Calculations with PBE in Quantum ESPRESSO were carried out for 13 point defects in crystals that contain oxygen. The resulting distance to the site's neighbours and maximum gap near the Fermi level are summarized in the table.

```
crystal    crystal structure                                           defect  mean distance to neighbours (Å)  max. gap near the Fermi level (eV)
Li2TaNbO6                 R3                       Zn-doped, cell of 40 atoms                             2.20                                3.18
BaZrO3                  Cmmm  25% Nb, +1.2% biaxial strain in the (110) plane                             2.06                                2.68
Zr2TiGeO8               Pmmm                                         16.7% La                             2.33                                1.75
HfTiPb2O6               Pmm2                                          8.33% F                             2.12                                2.75
NiO                     R-3m                       Cu-doped, cell of 28 atoms                             2.16                                0.31
ScBO3                   R-3c                                          8.33% N                             1.44                                2.27
ZnSnO3                   R32                                           25% Ag                             2.23                                0.42
LiAlO2                  R-3m   25% Cd, +1% biaxial strain in the (0001) plane                             2.12                                4.00
MgZn2O3                   Cm                       Li-doped, cell of 36 atoms                             2.01                                1.83
HfTi3O8                P-4m2                                         8.33% Nb                             1.99                                2.18
Al2O3                    R3m  16.7% N, −2% biaxial strain in the (0001) plane                             2.06                                2.34
Ba2SrO3                P-3m1                                         12.5% La                             2.52                                2.18
K2CaC2O6                R-3m                       Sr-doped, cell of 44 atoms                             2.83                                3.62
```

When the crystals are compared by maximum gap near the Fermi level, no consistent pattern in the distance to the site's neighbours emerges. The distance to the site's neighbours is largest for Sr-doped K2CaC2O6 (2.83 Å) and smallest for ScBO3 with 8.33% N (1.44 Å).